Defect formation energy and maximum gap near the Fermi level of selected point defects in crystals that contain cadmium

Here are defect formation energy and maximum gap near the Fermi level of 10 point defects in crystals that contain cadmium. Every number comes from a PBE calculation in VASP 6.6.1.

```
crystal	crystal structure	defect	defect formation energy (eV)	max. gap near the Fermi level (eV)
Cd4Hg2TeS5	Cm	S vacancy (site 3 of 5), cell of 23 atoms	1.340	0.6
Cd2HgSeS2	P3m1	Se-on-Hg antisite, +1.6% biaxial strain in the (0001) plane, cell of 24 atoms	1.536	0.3
Cd5Se2S3	R3m	S vacancy (site 1 of 3), cell of 29 atoms	2.602	0.8
Cd3SeS2	P3m1	Cd interstitial, cell of 37 atoms	1.794	0.4
MgCdS2	P3m1	Mg-on-Cd antisite, cell of 36 atoms	-1.609	2.0
CdSnCl6	–	Cl-on-Sn antisite, sheet, cell of 32 atoms	7.785	1.1
Ga3InCd2O8	R-3m	In interstitial, cell of 29 atoms	5.004	0.3
MgZnCd2S2O2	Amm2	Zn interstitial, cell of 33 atoms	1.900	0.5
ZnCdSeS	Pmm2	S vacancy, cell of 31 atoms	2.590	1.4
ZnCdTeSe	R3m	Te vacancy, cell of 27 atoms	2.685	1.1
```

In this set, defect formation energy does not follow maximum gap near the Fermi level in any clear way. Mean defect formation energy: 1.450 eV for the 7 crystals that contain sulfur, 5.158 eV for the remaining ones.

For the defects: neutral charge state, with the pure elements as the reservoir for exchanged atoms.